# Crystals of space group Aem2: formation energy, density and volume per atom

Calculations with PBEsol, carried out in VASP 6.6.1, provide the formation energy, density and volume per atom of the 16 crystals of space group Aem2 listed in the table below.

<table>
<tr><th>crystal</th><th>formation energy (eV/atom)</th><th>density (g/cm³)</th><th>volume per atom (Å³)</th></tr>
<tr><td>Cu2HgGeTe4</td><td>-0.04</td><td>6.689</td><td>28.3</td></tr>
<tr><td>Cu2HgSiTe4</td><td>-0.06</td><td>6.553</td><td>27.4</td></tr>
<tr><td>Cd2SiSnAs4</td><td>-0.07</td><td>5.373</td><td>25.9</td></tr>
<tr><td>GaIn3Sb3As</td><td>-0.10</td><td>5.649</td><td>31.4</td></tr>
<tr><td>Cu2HgSnTe4</td><td>-0.11</td><td>6.731</td><td>29.5</td></tr>
<tr><td>CuAgHgSnSe4</td><td>-0.18</td><td>6.460</td><td>25.9</td></tr>
<tr><td>MgZnSn2As4</td><td>-0.18</td><td>4.929</td><td>26.4</td></tr>
<tr><td>Ag2GePbS4</td><td>-0.19</td><td>5.464</td><td>23.7</td></tr>
<tr><td>MgGa2SiAs4</td><td>-0.26</td><td>4.418</td><td>23.1</td></tr>
<tr><td>W2Si3Ge</td><td>-0.32</td><td>10.558</td><td>13.8</td></tr>
<tr><td>InAgS2</td><td>-0.39</td><td>4.965</td><td>24.0</td></tr>
<tr><td>ZrZnCu2Se4</td><td>-0.53</td><td>5.525</td><td>22.5</td></tr>
<tr><td>MgAg2GeS4</td><td>-0.54</td><td>4.202</td><td>21.8</td></tr>
<tr><td>Hf3TaSiGe</td><td>-0.70</td><td>12.747</td><td>17.7</td></tr>
<tr><td>LiGa2CuS4</td><td>-0.78</td><td>3.701</td><td>19.0</td></tr>
<tr><td>InH3NF3</td><td>-1.55</td><td>3.593</td><td>10.9</td></tr>
</table>

- As a general tendency, rather than a rule, the crystals with a larger volume per atom are also those with a higher formation energy.
- Compared with W2Si3Ge, MgAg2GeS4 has the larger volume per atom (21.8 Å³ against 13.8 Å³) and nevertheless the lower formation energy (-0.54 eV/atom against -0.32 eV/atom), contrary to the tendency.
- Another case of this kind concerns GaIn3Sb3As and Cu2HgGeTe4. Of the two, GaIn3Sb3As has the larger volume per atom, 31.4 Å³ as opposed to 28.3 Å³, whereas its formation energy is lower: -0.10 eV/atom against -0.04 eV/atom for Cu2HgGeTe4.
- Among these crystals, the volume per atom is largest for GaIn3Sb3As (31.4 Å³) and smallest for InH3NF3 (10.9 Å³).